# Computed densities of states near the Fermi level for crystals that contain tin

The table lists the densities of states near the Fermi level of 10 crystals that contain tin, calculated with AM05 in SIESTA 5.4.2. The structures used here were obtained from an earlier relaxation with PBEsol. Mean atomic masses follow from the composition and are not outputs of the calculations.

```json
[
  {"crystal": "ZnAg6Sn", "structure": "Pmm2", "mean atomic mass (u)": 104, "DOS within 0.2 eV of the Fermi level (states/eV per atom)": 0.320},
  {"crystal": "ZrSnTe4", "structure": "P-4m2", "mean atomic mass (u)": 120, "DOS within 0.2 eV of the Fermi level (states/eV per atom)": 0.542},
  {"crystal": "ZrSnSe4", "structure": "P-4m2", "mean atomic mass (u)": 88, "DOS within 0.2 eV of the Fermi level (states/eV per atom)": 0.200},
  {"crystal": "SiSn", "structure": "Cm", "mean atomic mass (u)": 73, "DOS within 0.2 eV of the Fermi level (states/eV per atom)": 0.061},
  {"crystal": "CaCdSn", "structure": "P-62m", "mean atomic mass (u)": 90, "DOS within 0.2 eV of the Fermi level (states/eV per atom)": 0.135},
  {"crystal": "LuRu2Sn", "structure": "Heusler", "mean atomic mass (u)": 124, "DOS within 0.2 eV of the Fermi level (states/eV per atom)": 1.176},
  {"crystal": "Ag3Sn", "structure": "Pmmn", "mean atomic mass (u)": 111, "DOS within 0.2 eV of the Fermi level (states/eV per atom)": 0.249},
  {"crystal": "Nb2SnC", "structure": "P6_3/mmc", "mean atomic mass (u)": 79, "DOS within 0.2 eV of the Fermi level (states/eV per atom)": 0.428},
  {"crystal": "SiSn", "structure": "R3m", "mean atomic mass (u)": 73, "DOS within 0.2 eV of the Fermi level (states/eV per atom)": 0.098},
  {"crystal": "Ni3Sn2Sb2", "structure": "C2/m", "mean atomic mass (u)": 94, "DOS within 0.2 eV of the Fermi level (states/eV per atom)": 0.433}
]
```

Crystals with a higher mean atomic mass tend to have a higher density of states near the Fermi level as well. Compared with Nb2SnC, CaCdSn has a higher mean atomic mass, 90 u against 79 u, and nevertheless a lower density of states near the Fermi level, 0.135 states/eV per atom against 0.428 states/eV per atom. At the extremes of density of states near the Fermi level lie LuRu2Sn, with 1.176 states/eV per atom, and SiSn (Cm), with 0.061 states/eV per atom.